The table lists mean nearest-neighbour distance and density for 16 crystals of space group P2_1/c, calculated with PET-OMAD-S in UPET 0.3.1. Unlike the other columns, the mean atomic mass is fixed by the formula alone.

```
crystal   mean nearest-neighbour distance (Å)  mean atomic mass (u)  density (g/cm³)
Sr2ZnWO6                                2.055                  52.0             6.97
ZrHfS4                                  2.495                  66.3             5.09
TiSiO4                                  1.801                  23.3             4.29
ZrSiO4                                  1.824                  30.6             5.06
Sb2O5                                   1.955                  46.2             6.61
YNbO4                                   2.006                  41.0             5.24
SrBiO3                                  2.221                  68.9             7.47
Y2Si2O7                                 1.746                  31.5             4.07
MgBeTe4                                 2.681                  90.6             5.97
MgBeS4                                  2.197                  26.9             2.80
BaSnS2                                  2.699                  80.0             4.70
NaSb                                    3.038                  72.4             4.12
MgGeN2                                  1.908                  31.2             4.18
MgBeSe4                                 2.439                  58.2             5.03
ZrSe2                                   2.665                  83.1             6.15
FeTeS                                   2.366                  71.8             7.13
```

Sorting by mean nearest-neighbour distance roughly sorts by mean atomic mass as well, with higher mean atomic masses mostly among crystals of larger mean nearest-neighbour distance. An exception: MgBeS4 has a larger mean nearest-neighbour distance than Sb2O5 (2.197 Å against 1.955 Å), yet its mean atomic mass is lower (26.9 u against 46.2 u). Likewise, ZrHfS4 has a larger mean nearest-neighbour distance than FeTeS (2.495 Å vs. 2.366 Å), while its mean atomic mass is lower (66.3 u vs. 71.8 u). No crystal in the table exceeds NaSb in mean nearest-neighbour distance (3.038 Å), and none falls below Y2Si2O7 (1.746 Å). The series MgBeS4 2.197 Å, MgBeSe4 2.439 Å, MgBeTe4 2.681 Å shows the mean nearest-neighbour distance increasing steadily as the changing element moves down its group. With almost equal mean nearest-neighbour distances, 2.221 Å for SrBiO3 and 2.197 Å for MgBeS4, the two crystals still differ clearly in mean atomic mass: 68.9 u against 26.9 u.